## Crystals of space group Cm, calculated bulk modulus, mean nearest-neighbour distance and transverse speed of sound

All values in this table were calculated with MACE-MPA-0, using MACE 0.3.16. It covers the bulk modulus, mean nearest-neighbour distance and transverse speed of sound of 14 crystals of space group Cm.

| crystal | bulk modulus (GPa) | mean nearest-neighbour distance (Å) | transverse speed of sound (km/s) |
|---|---|---|---|
| TaWSi2Ge2 | 189.6 | 2.6733 | 3.54 |
| Al2GaIn3Sb4As2 | 48.3 | 2.6274 | 2.14 |
| AlGa4Sb2As3 | 54.8 | 2.5272 | 2.40 |
| HfTiTa2Si8 | 167.9 | 2.5069 | 3.78 |
| Al3Ga4As7 | 72.9 | 2.4773 | 2.77 |
| Al3In2As4P | 69.9 | 2.4712 | 2.62 |
| Ga12BiSb4AsP6 | 55.3 | 2.4533 | 2.33 |
| Cu2GeSe3 | 52.3 | 2.3942 | 1.74 |
| Ta3Nb2C5 | 311.6 | 2.2633 | 2.79 |
| Ta2Nb3N5 | 405.6 | 2.2189 | 4.00 |
| AlGa3Sb2N2 | 48.0 | 2.1611 | 1.74 |
| Zr3W3C5 | 245.5 | 2.1299 | 3.60 |
| MgZn3Cd3O7 | 104.0 | 2.0587 | 2.27 |
| Mg2ZrHf2TiO10 | 133.4 | 1.9963 | 3.30 |

The highest bulk modulus in the table belonged to Ta2Nb3N5, at 405.6 GPa, and the lowest to AlGa3Sb2N2, at 48.0 GPa. A higher bulk modulus mostly went together with a higher transverse speed of sound. The trend did not hold for Ta3Nb2C5 compared with HfTiTa2Si8. Although Ta3Nb2C5 had the higher bulk modulus (311.6 GPa versus 167.9 GPa), its transverse speed of sound (2.79 km/s) was lower than that of HfTiTa2Si8 (3.78 km/s). Comparing MgZn3Cd3O7 with AlGa4Sb2As3 gave one more exception. For MgZn3Cd3O7, the bulk modulus was higher (104.0 GPa as opposed to 54.8 GPa), whereas the transverse speed of sound was lower (2.27 km/s as opposed to 2.40 km/s).